# Crystals of three elements: calculated volume per atom and density

I calculated the volume per atom and density of 11 crystals of three elements with revPBE in VASP and list the results in the table below. The column of mean atomic masses reflects only the composition given by each formula, not the calculations.

| crystal | mean atomic mass (u) | volume per atom (Å³) | density (g/cm³) |
|---|---|---|---|
| CdPb3S4 (Pmmm) | 108 | 26.238 | 6.82 |
| ZrTaCu2 (P4mm) | 100 | 16.594 | 9.99 |
| Ta2NbN3 (P-6) | 83 | 11.676 | 11.78 |
| Ag2BrCl (P4/nmm) | 83 | 24.923 | 5.51 |
| Si2Ge3Sn (C222) | 65 | 24.920 | 4.36 |
| CoBiO3 (P4mm) | 63 | 12.145 | 8.64 |
| YGaO3 (R32) | 41 | 12.663 | 5.42 |
| ScNbO4 (P-4m2) | 34 | 11.230 | 4.97 |
| YAlO3 (R-3) | 33 | 11.721 | 4.64 |
| Li4BrCl3 (Cmmm) | 27 | 19.053 | 2.33 |
| AlB2N3 (I-4m2) | 15 | 7.481 | 3.35 |

Crystals with a higher density tend to have a higher mean atomic mass as well. An exception: Ta2NbN3 has a higher density than CdPb3S4 (11.78 g/cm³ against 6.82 g/cm³), yet its mean atomic mass of 83 u is lower than the 108 u of CdPb3S4. Density is the mean atomic mass divided by the volume per atom. Thus CdPb3S4, with a volume per atom of 26.238 Å³ against 11.676 Å³ for Ta2NbN3, ends up less dense although its atoms are heavier. The density ranges from 2.33 g/cm³ for Li4BrCl3 to 11.78 g/cm³ for Ta2NbN3. Ag2BrCl and YGaO3 have nearly the same density (5.51 g/cm³ and 5.42 g/cm³) but clearly different mean atomic masses (83 u and 41 u).